Calculated values of formation energy, lattice parameter a, maximum zone-centre phonon frequency without LO shift and minimum direct gap for crystals of space group F-43m that contain fluorine

The table below lists the formation energy, lattice parameter a, maximum zone-centre phonon frequency without LO shift and minimum direct gap of 6 crystals of space group F-43m that contain fluorine. All values were calculated with PBEsol in Quantum ESPRESSO 7.5.

```
crystal   formation energy (eV/atom)  a (Å)  max. phonon at Γ, no LO shift (cm⁻¹)  minimum direct gap (eV)
CsLiNiF6                       −2.06  8.387                                634.16                    1.790
CsNaNiF6                       −2.14  8.434                                633.91                    1.802
CsKNiF6                        −2.23  8.551                                632.41                    1.828
CsRbNiF6                       −2.25  8.662                                630.46                    1.846
TlAgGeF6                       −2.00  8.465                                571.58                    2.908
LiTlGeF6                       −2.45  8.014                                570.10                    4.714
```

The lattice parameter a ranges from 8.014 Å for LiTlGeF6 to 8.662 Å for CsRbNiF6. Sorting the crystals by lattice parameter a leaves their maximum zone-centre phonon frequencies without LO shift without a recognizable pattern. Consider CsLiNiF6 8.387 Å, CsNaNiF6 8.434 Å, CsKNiF6 8.551 Å, CsRbNiF6 8.662 Å. These crystals differ in a single element from one group, and their lattice parameter a grows with every step down the group.